Films that contain lutetium: work function and surface energy

The work function and surface energy of 9 films that contain lutetium are given in the table. All of them were obtained from calculations with r2SCAN in GPAW 26.7.0.

| crystal | crystal structure | film | work function (eV) | surface energy (J/m²) |
|---|---|---|---|---|
| LuNi2B2C(100) | I4/mmm | 6.9 Å | 4.31 | 2.51 |
| LuCoCuP2(100) | I-4m2 | 7.5 Å | 3.96 | 1.56 |
| LuBi(001) | rock salt | 12.3 Å | 3.94 | 0.54 |
| LuAl3(0001) | P6_3/mmc | 6.9 Å | 3.83 | 1.28 |
| LuAu(110) | CsCl type | 14.8 Å | 3.63 | 1.19 |
| LuGa3(111) | Cu3Au type | 4.8 Å | 3.52 | 1.07 |
| LuB2(11-20) | P6/mmm | 11.3 Å | 3.44 | 2.63 |
| LiLu2Pt(110) | Heusler | 4.8 Å | 3.41 | 1.11 |
| Lu2InPd2(100) | P4/mbm | 3.8 Å | 3.38 | 1.41 |

The work function is largest for LuNi2B2C(100) (4.31 eV) and smallest for Lu2InPd2(100) (3.38 eV). There is no clear pattern linking the work function to the surface energy in these data. The work function is almost identical for LuB2(11-20) and LiLu2Pt(110), at 3.44 eV and 3.41 eV. Their surface energy is not: 2.63 J/m² for LuB2(11-20) and 1.11 J/m² for LiLu2Pt(110).